## Calculated basal-plane Drude plasma energy, formation energy and basal-plane product of resistivity and mean free path for crystals that contain aluminium

For this table I ran the unnamed code with r2SCAN on 17 crystals that contain aluminium and took their basal-plane Drude plasma energy, formation energy and basal-plane product of resistivity and mean free path from the output.

| crystal | structure | basal-plane Drude plasma energy (eV) | formation energy (eV/atom) | basal-plane product of resistivity and mean free path (×10⁻¹⁶ Ω m²) |
|---|---|---|---|---|
| AlGaIr2 | P4/mmm | 4.748 | -0.73 | 19.488 |
| NbAlRhRu | P4mm | 5.043 | -0.69 | 10.391 |
| Al3CuIr | P3m1 | 5.672 | -0.66 | 13.950 |
| AlRh2Mo | P4/mmm | 5.380 | -0.65 | 12.747 |
| Al3NiCuRu | P4mm | 5.582 | -0.58 | 9.934 |
| BaAlSi | P-6m2 | 3.806 | -0.47 | 17.978 |
| Al3NiCu | P3m1 | 5.921 | -0.46 | 13.636 |
| Al2Ni3Cu | P4/mmm | 6.209 | -0.46 | 7.683 |
| LaAl2Ga2 | P-3m1 | 4.397 | -0.41 | 16.632 |
| TiNbAl2 | I-4m2 | 3.609 | -0.38 | 14.967 |
| Al2RhIr | P3m1 | 6.979 | -0.37 | 6.086 |
| Al2AsP | R-3m | 5.159 | -0.32 | 15.193 |
| TiAlCu | I4mm | 3.618 | -0.32 | 14.106 |
| AlCu3 | I4/mmm | 8.785 | -0.20 | 7.302 |
| NaAlSi | P4/nmm | 1.956 | -0.15 | 57.166 |
| Mo2AlC | P-6m2 | 5.075 | -0.11 | 8.746 |
| AlCu3 | P-6m2 | 6.314 | -0.06 | 11.362 |

- I get the highest basal-plane Drude plasma energy for AlCu3 (I4/mmm) (8.785 eV) and the lowest basal-plane Drude plasma energy for NaAlSi (1.956 eV).
- There is a loose tendency for crystals with a larger basal-plane product of resistivity and mean free path to have a lower basal-plane Drude plasma energy.
- Al3NiCu and Mo2AlC don't fit the trend. Although Al3NiCu has the larger basal-plane product of resistivity and mean free path (13.636 ×10⁻¹⁶ Ω m² versus 8.746 ×10⁻¹⁶ Ω m²), its basal-plane Drude plasma energy is higher: 5.921 eV against 5.075 eV.
- A further case is AlGaIr2 compared with TiNbAl2. With 19.488 ×10⁻¹⁶ Ω m² against 14.967 ×10⁻¹⁶ Ω m², AlGaIr2 has a larger basal-plane product of resistivity and mean free path, though its basal-plane Drude plasma energy is higher, at 4.748 eV for AlGaIr2 and 3.609 eV for TiNbAl2.
- If I take only the 7 crystals that contain copper, the basal-plane Drude plasma energy averages 6.014 eV. The others average 4.615 eV.